CP2K calculations at the PBE level gave the outward shift of the neighbours and density of states near the Fermi level of the 7 point defects in crystals that contain tellurium listed here.

| crystal | crystal structure | defect | mean outward shift of neighbours (Å) | DOS within 0.4 eV of the Fermi level (states/eV per atom) |
|---|---|---|---|---|
| LiBTeS | Pmm2 | B-on-Li antisite, cell of 32 atoms | −0.3 | 0.2 |
| CdSnTe2 | Cmmm | Cd-on-Te antisite (site 2 of 4), cell of 24 atoms | 0.0 | 0.3 |
| ScTe | P6_3/mmc | Te vacancy (site 2 of 2), cell of 31 atoms | −0.3 | 0.8 |
| NbRe3Te4S4 | R3m | S-on-Re antisite, cell of 24 atoms | −0.2 | 0.4 |
| PtTe2 | CdI2 type | Te vacancy, cell of 26 atoms | 0.1 | 0.4 |
| PtTeSe | P-3m1 | Pt-on-Se antisite, cell of 24 atoms | −0.1 | 0.4 |
| NiSbTe4 | P2/m | Sb-on-Ni antisite, cell of 24 atoms | 0.4 | 0.6 |

Knowing the density of states near the Fermi level of a crystal in this table says little about its outward shift of the neighbours. The highest density of states near the Fermi level belongs to the Te vacancy in ScTe, the lowest to the B-on-Li antisite in LiBTeS.